**Densities of states near the Fermi level for a set of crystals that contain zirconium**

The table below lists the densities of states near the Fermi level of 9 crystals that contain zirconium, which we calculate with LAK in VASP. The crystal structures come from an earlier relaxation with PBE. Unlike the other values, the mean atomic mass follows from the formula and requires no calculation.

| crystal | structure | mean atomic mass (u) | DOS within 0.2 eV of the Fermi level (states/eV per atom) |
|---|---|---|---|
| ZrTiSi2 | Pmc2_1 | 48.82 | 0.26 |
| ZrNbN2 | R-3m | 53.04 | 0.36 |
| ZrMoN2 | P-3m1 | 53.80 | 0.30 |
| ZrHfCo4Si4 | Cmmm | 61.78 | 0.41 |
| ZrCu6Mo | Pmm2 | 71.06 | 0.37 |
| ZrTaSiC | R3m | 78.07 | 0.58 |
| Lu2Zr3Al3 | Amm2 | 88.07 | 0.72 |
| ZrTi2Cd2Sn2 | Fmmm | 92.74 | 0.68 |
| ZrPd6Mo | Pmm2 | 103.21 | 0.63 |

The density of states near the Fermi level is highest for Lu2Zr3Al3, at 0.72 states/eV per atom, and lowest for ZrTiSi2, at 0.26 states/eV per atom. The mean atomic mass and the density of states near the Fermi level largely go together: a higher mean atomic mass usually comes with a higher density of states near the Fermi level. Compared with Lu2Zr3Al3, ZrPd6Mo has a higher mean atomic mass, 103.21 u against 88.07 u, but a density of states near the Fermi level that is lower, 0.63 states/eV per atom against 0.72 states/eV per atom.